### Films that contain antimony compared by mean nearest-neighbour distance and work function

The table below gives the mean nearest-neighbour distance and work function of 8 films that contain antimony, calculated with LDA in the unnamed code.

```
crystal            crystal structure                     film  mean nearest-neighbour distance (Å)  work function (eV)
Ga2SbN(110)                        –    9 Å, N at the surface                                2.165                 5.0
GaInSbAs(11-20)                  R3m                    6.4 Å                                2.544                 5.0
ZnSb2(001)                      Pa-3                    6.6 Å                                2.688                 4.9
Ta10Sb2As3P5(010)                  –   8 Å, Sb at the surface                                2.526                 4.9
In3Sb2N(110)                       –   14 Å, N at the surface                                2.492                 4.8
Al2InBSb4(11-20)                 R3m                    6.3 Å                                2.452                 4.6
Ni3Sn2Sb2(110)                  C2/m                   11.3 Å                                2.490                 4.6
Al3Sb2(111)                        –  12 Å, Sb at the surface                                2.851                 4.3
```

The largest mean nearest-neighbour distance in the table belongs to Al3Sb2(111), at 2.851 Å, and the smallest to Ga2SbN(110), at 2.165 Å. Sorting the table by work function does not put the mean nearest-neighbour distance in any recognisable order.